Crystals of two elements: Poisson's ratio and density of states near the Fermi level

Calculated with PBEsol in Quantum ESPRESSO, the Poisson's ratio and density of states near the Fermi level of 9 crystals of two elements are listed here.

| crystal | Poisson's ratio | DOS within 0.2 eV of the Fermi level (states/eV per atom) |
|---|---|---|
| BaZn (CsCl type) | 0.2069 | 0.745 |
| LiGa (Fd-3m) | 0.2298 | 0.181 |
| CaZn5 (P6/mmm) | 0.2344 | 0.341 |
| TaAs2 (I4/mmm) | 0.2586 | 0.439 |
| GaMo3 (Pm-3n) | 0.2806 | 0.445 |
| W2Mo (I4/mmm) | 0.2958 | 0.511 |
| NbMo (Cmme) | 0.3293 | 0.637 |
| LaTl (CsCl type) | 0.3654 | 0.913 |
| Nb3V (Pmma) | 0.4103 | 1.427 |

A higher Poisson's ratio tends to go with a higher density of states near the Fermi level, though not without exceptions. An exception is TaAs2. Its Poisson's ratio, 0.2586, is higher than that of BaZn, 0.2069, but its density of states near the Fermi level, 0.439 states/eV per atom, is lower than the 0.745 states/eV per atom of BaZn. Poisson's ratio ranges from 0.2069 for BaZn to 0.4103 for Nb3V.